Listed below are the work function and density of states near the Fermi level of 9 films that contain silver. All values were calculated with PW91 in GPAW. The calculations use structures previously relaxed with PBE.

```
crystal                             film  work function (eV)  DOS within 0.2 eV of the Fermi level (states/eV per atom)
Ti3AgO2(10-10)   10 Å, Ag at the surface                3.67                                                       0.74
Fe4Ag(111)        8 Å, Ag at the surface                4.20                                                       0.85
InAg(100)         7 Å, In at the surface                4.21                                                       0.43
InAg3Sn2(100)     7 Å, Sn at the surface                4.24                                                       0.58
CuAgAuSn(10-10)   8 Å, Ag at the surface                4.34                                                       0.34
FeAg2(0001)      14 Å, Fe at the surface                4.36                                                       1.03
NiAg2(0001)      14 Å, Ni at the surface                4.78                                                       1.18
AgPd5(10-10)     14 Å, Ag at the surface                4.79                                                       1.86
Ag2Rh(0001)      14 Å, Rh at the surface                5.32                                                       1.06
```

In the table, the largest work function belongs to Ag2Rh(0001) (5.32 eV) and the smallest work function to Ti3AgO2(10-10) (3.67 eV). The crystals with a larger work function mostly also have a higher density of states near the Fermi level. CuAgAuSn(10-10) runs against this tendency: its work function is larger than that of Ti3AgO2(10-10) (4.34 eV vs. 3.67 eV), but its density of states near the Fermi level is lower (0.34 states/eV per atom vs. 0.74 states/eV per atom).